My calculations with HSE06 in VASP 6.6.1 gave the band gaps of the 10 crystals that contain sulfur shown in the table. Before these calculations, I had relaxed the crystal structures with r2SCAN. I did not calculate the mean atomic mass, since it can be worked out from the chemical formula alone.

```
crystal        structure  band gap (eV)  mean atomic mass (u)
MgZnS2             I-42d            3.9                    38
Al4Cu4Te3SeS4         P1            2.2                    60
MgCdSnS3            P3m1            1.2                    59
MnS2                Pa-3            1.2                    40
Cu2HgSnS4          I-42m            0.7                    72
CdHgTeS             Pmm2            0.6                   118
CuInS2              Aem2            0.5                    61
InAuS2             I-42d            0.3                    94
HgS            rock salt            0.0                   116
Pt2WSnS8            C2/m            0.0                    79
```

- When I compared the mean atomic mass with the band gap, a higher mean atomic mass was most of the time linked to a smaller band gap.
- I noticed at least one case that does not fit. With 118 u, the mean atomic mass of CdHgTeS is higher than the 79 u of Pt2WSnS8, but the band gap of CdHgTeS is larger, at 0.6 eV against 0.0 eV.
- Al4Cu4Te3SeS4 and CuInS2 have nearly the same mean atomic mass (60 u and 61 u), but their band gaps are clearly different, at 2.2 eV and 0.5 eV.